## Band gaps in a set of crystals of space group R-3m

We calculated the band gaps of 15 crystals of space group R-3m with HSE06, using VASP 6.6.1. The results are summarized in the table. The structures used here come from an earlier relaxation with rev-vdW-DF2. Mean atomic masses are derived from the formulas and are not outputs of the calculations.

\begin{tabular}{lrr}
\hline
crystal & band gap (eV) & mean atomic mass (u) \\
\hline
C & 0.00 & 12 \\
PdBr2 & 0.00 & 89 \\
Ga2Te2Se & 0.00 & 95 \\
FeCl2 & 0.00 & 42 \\
GeBi2Sb2I2 & 0.43 & 141 \\
GeSb2Te4 & 0.48 & 118 \\
La2GeI2 & 0.71 & 121 \\
GeBi2Te4 & 0.86 & 143 \\
AlSiTe & 1.49 & 61 \\
SnPbBr4 & 2.95 & 108 \\
NiBr2 & 3.13 & 73 \\
HgCl2 & 3.21 & 90 \\
SnPbCl4 & 3.21 & 78 \\
NiCl2 & 4.01 & 43 \\
MgCl2 & 6.91 & 32 \\
\hline
\end{tabular}

In this table, the mean atomic mass and the band gap show no clear relation to each other. Compare PdBr2 (mean atomic mass 89 u, band gap 0.00 eV) with HgCl2 (mean atomic mass 90 u, band gap 3.21 eV): the first property is nearly equal, the second is not.